Calculated with PET-OMAD-S in UPET, the bulk modulus and elastic constant C44 of 12 crystals of space group I4/mmm are collected in the table below.

| crystal | bulk modulus (GPa) | C44 (GPa) |
|---|---|---|
| Sn4PbSe5 | 50.0 | 9.44 |
| ZnSn4Te5 | 44.8 | 9.94 |
| K5Ca2Bi3 | 16.0 | 10.67 |
| AuPdSn | 118.5 | 25.41 |
| CaPd2P2 | 119.6 | 58.74 |
| YRu2Si2 | 147.7 | 69.35 |
| InPd3 | 160.8 | 83.01 |
| VAl3 | 115.7 | 90.75 |
| LaRh2Si2 | 131.3 | 92.77 |
| Ta2AgRu | 216.1 | 101.45 |
| ZrHf2C3 | 223.4 | 118.99 |
| VW4Si10 | 206.2 | 169.63 |

Where the bulk modulus is higher, the elastic constant C44 is usually higher too. The tendency does not hold for Sn4PbSe5 and K5Ca2Bi3. Of the two, Sn4PbSe5 has the higher bulk modulus (50.0 GPa against 16.0 GPa), while its elastic constant C44 is lower: 9.44 GPa against 10.67 GPa. The highest bulk modulus in the table belongs to ZrHf2C3 (223.4 GPa), the lowest to K5Ca2Bi3 (16.0 GPa).